Volume per atom and band gap of crystals that contain oxygen

The volume per atom and band gap listed here for 16 crystals that contain oxygen are calculated values (PBEsol, VASP 6.6.1).

```
crystal,volume per atom (Å³),band gap (eV)
Zn4Se3O (Cm),19.43,0.0
SrNbO3 (R-3c),12.91,0.0
BaSrWMoO6 (P4/mmm),12.76,0.0
V3RuO8 (Pmmm),9.72,0.0
W3SnO8 (Immm),11.54,0.0
Sc3GaO (Pm-3m),15.98,0.0
Ce2AuO4 (I4/mmm),14.15,0.0
SrCd3O4 (R-3m),13.85,0.4
KGeAsO (R3m),32.16,0.5
NiO (R-3m),8.74,0.7
Hf2TiPb3O9 (P3m1),13.44,2.7
Ge3Bi2O9 (P6_3/m),14.85,2.9
NaInW2O8 (P2),12.19,3.0
KAlGeO4 (P31c),15.38,3.8
AlGaB2O6 (R32),8.28,4.6
SiO2 (Cmce),17.46,5.5
```

The volume per atom ranges from 8.28 Å³ for AlGaB2O6 to 32.16 Å³ for KGeAsO. The table shows no clear relation between volume per atom and band gap.